# Computed outward shift of the neighbours and maximum shift of a host atom across point defects in crystals that contain germanium

For 11 point defects in crystals that contain germanium, the outward shift of the neighbours and maximum shift of a host atom were calculated with PBEsol using GPAW. The results are given below.

| crystal | crystal structure | defect | mean outward shift of neighbours (Å) | max. shift of a host atom (Å) |
|---|---|---|---|---|
| GaGeTe | – | Ga vacancy, sheet, cell of 23 atoms | -0.115 | 1.43 |
| GeBi2Te4 | – | Ge-on-Bi antisite (site 1 of 2), sheet, cell of 28 atoms | -0.135 | 0.25 |
| GeSn2Te2Se | P3m1 | Ge-on-Te antisite (next to 3 Ge and 3 Sn), cell of 24 atoms | -0.237 | 0.34 |
| Si9Ge | Cm | Si vacancy (site 9 of 9), cell of 29 atoms | -0.329 | 0.46 |
| Si5Ge7 | P3m1 | Ge vacancy (site 4 of 7), cell of 47 atoms | -0.348 | 0.40 |
| WMoSi2Ge2 | P4mm | Mo vacancy, cell of 23 atoms | -0.034 | 0.07 |
| Ge7Sn | P3m1 | Ge vacancy (site 6 of 7), cell of 31 atoms | -0.308 | 0.57 |
| CaGaGe | P6_3/mmc | Ca vacancy (next to 6 Ge), cell of 35 atoms | -0.040 | 0.09 |
| PtGe2 | Pnnm | Pt-on-Ge antisite, cell of 24 atoms | 0.104 | 0.27 |
| SiGe5N8 | I-4 | N vacancy (next to 2 Ge and 1 Si), cell of 27 atoms | -0.064 | 0.20 |
| Si3Ge4Sn | P-43m | Ge vacancy, cell of 31 atoms | -0.439 | 1.52 |

- At 0.104 Å, the outward shift of the neighbours of the Pt-on-Ge antisite in PtGe2 is the largest in the set. That of the Ge vacancy in Si3Ge4Sn, -0.439 Å, is the smallest.
- Where the maximum shift of a host atom is larger, the outward shift of the neighbours is usually smaller.
- The tendency does not hold for the Ga vacancy in GaGeTe and the Ge vacancy in Si5Ge7. Although the Ga vacancy in GaGeTe has the larger maximum shift of a host atom, 1.43 Å compared with 0.40 Å, its outward shift of the neighbours of -0.115 Å is larger than the -0.348 Å of the Ge vacancy in Si5Ge7.